# Calculated density and mean nearest-neighbour distance for crystals that contain niobium

Listed here are 11 crystals that contain niobium with their density and mean nearest-neighbour distance. These are calculated values, obtained with LAK in VASP 6.6.1, not measurements. Unlike the other columns, the mean atomic mass was not calculated but simply taken from the formula.

| crystal | structure | density (g/cm³) | mean nearest-neighbour distance (Å) | mean atomic mass (u) |
|---|---|---|---|---|
| ScNbB4 | P6/mmm | 5.143 | 2.032 | 30 |
| Ti2NbN3 | I4/mmm | 6.238 | 2.134 | 38 |
| Sr2ScNbO6 | I4/m | 5.057 | 2.138 | 41 |
| NbVCN | Pm | 6.840 | 2.159 | 42 |
| HfTiNb2N4 | P2/m | 8.885 | 2.187 | 59 |
| Nb2C | P-31m | 7.594 | 2.207 | 66 |
| TaNbCN | R3m | 10.864 | 2.204 | 75 |
| NbAs | I4_1md | 7.617 | 2.658 | 84 |
| Nb3Ga | Pm-3n | 7.931 | 2.710 | 87 |
| Ta5NbN6 | P-6 | 12.723 | 2.098 | 90 |
| TaNb | Cmmm | 11.878 | 2.916 | 137 |

The density and the mean atomic mass tend to go together here. Where the density is higher, the mean atomic mass is mostly higher as well. One exception is HfTiNb2N4. Its density is higher than that of NbAs (8.885 g/cm³ against 7.617 g/cm³), yet its mean atomic mass is lower (59 u against 84 u). Although the atoms of NbAs are heavier than those of HfTiNb2N4, NbAs has the lower density. This is because its volume per atom is larger, 18.3 Å³ compared with 10.9 Å³, which more than makes up for the heavier atoms. TaNbCN and Nb3Ga likewise go against the tendency. Of the two, TaNbCN has the higher density (10.864 g/cm³, compared with 7.931 g/cm³ for Nb3Ga), and still its mean atomic mass of 75 u is lower than the 87 u of Nb3Ga. For Nb3Ga, the heavier atoms would by themselves give a higher density than for TaNbCN. Its atoms, however, take up more room (18.2 Å³ per atom against 11.5 Å³), and this is what makes Nb3Ga the less dense of the two.